I ran SevenNet-l3i5 calculations in SevenNet 0.13.0 for 9 crystals of space group Fm-3m, and the table below gives the Debye temperature and Young's modulus that came out of them. The mean atomic mass in the table is not a result of the calculations but follows directly from the formula.

| crystal | elastic Debye temperature (K) | mean atomic mass (u) | Young's modulus (GPa) |
|---|---|---|---|
| LaLuAl2O6 | 607.56 | 46 | 297 |
| SrEuTi2O6 | 584.83 | 43 | 245 |
| KLiTa2O6 | 572.55 | 50 | 271 |
| AlInFe6C2 | 460.13 | 50 | 192 |
| K2MgZnF6 | 457.72 | 28 | 95 |
| Ca6SiSnO2 | 394.92 | 42 | 89 |
| MnFePd6 | 344.36 | 94 | 179 |
| HfZnF6 | 339.15 | 45 | 80 |
| Ta3Nb | 138.19 | 159 | 48 |

- The Young's modulus and the Debye temperature broadly go together here, so that a higher Young's modulus usually comes with a higher Debye temperature.
- An example that does not follow the pattern is KLiTa2O6, whose Young's modulus of 271 GPa exceeds the 245 GPa of SrEuTi2O6, while the Debye temperature of KLiTa2O6 (572.55 K) is lower than that of SrEuTi2O6 (584.83 K).
- Of all the crystals in the table, LaLuAl2O6 has the highest Debye temperature, at 607.56 K, while Ta3Nb has the lowest, at 138.19 K.
- Averaged over the 4 crystals that contain oxygen, the Debye temperature is 539.97 K, compared with 347.91 K for the rest.